**Point defects in crystals that contain magnesium: gap between filled and empty levels, defect formation energy and outward shift of the neighbours**

The table lists the gap between filled and empty levels, defect formation energy and outward shift of the neighbours of 9 point defects in crystals that contain magnesium, calculated with r2SCAN in VASP.

| crystal | crystal structure | defect | gap between filled and empty levels (eV) | defect formation energy (eV) | mean outward shift of neighbours (Å) |
|---|---|---|---|---|---|
| MgScGaO4 | Imma | Ga vacancy, cell of 27 atoms | 0.000 | 9.253 | 0.28 |
| Mg4ZnCdO6 | P2/m | Mg vacancy (site 2 of 2), cell of 23 atoms | 0.000 | 8.133 | 0.17 |
| Mg4SiSnO8 | F-43m | Sn-on-Mg antisite, cell of 28 atoms | 1.032 | 6.003 | 0.16 |
| MgZnO2 | R-3m | Zn vacancy, cell of 31 atoms | 0.000 | 5.376 | 0.11 |
| MgS | rock salt | Mg vacancy, cell of 31 atoms | 0.000 | 6.022 | 0.07 |
| MgZn2CdO4 | R3m | O vacancy (next to 1 Cd and 3 Mg), cell of 31 atoms | 1.465 | 5.041 | -0.04 |
| Mg2Cd2TeSe3 | Pmm2 | Cd-on-Te antisite, cell of 32 atoms | 1.129 | 3.240 | -0.05 |
| Mg3Zn5O8 | Pm | O vacancy (site 4 of 8), cell of 31 atoms | 2.042 | 4.251 | -0.17 |
| Mg2SiGeO6 | Cm | Mg vacancy (4-fold site), cell of 29 atoms | 1.146 | 6.405 | -0.20 |

There is a tendency for the gap between filled and empty levels to be smaller when the outward shift of the neighbours is larger. The Sn-on-Mg antisite in Mg4SiSnO8 and the Mg vacancy in MgS go against this tendency. The Sn-on-Mg antisite in Mg4SiSnO8 has the larger outward shift of the neighbours (0.16 Å against 0.07 Å), yet its gap between filled and empty levels is larger: 1.032 eV against 0.000 eV. Each defect is neutral, and its energy is taken relative to the pure elements, with which atoms are exchanged.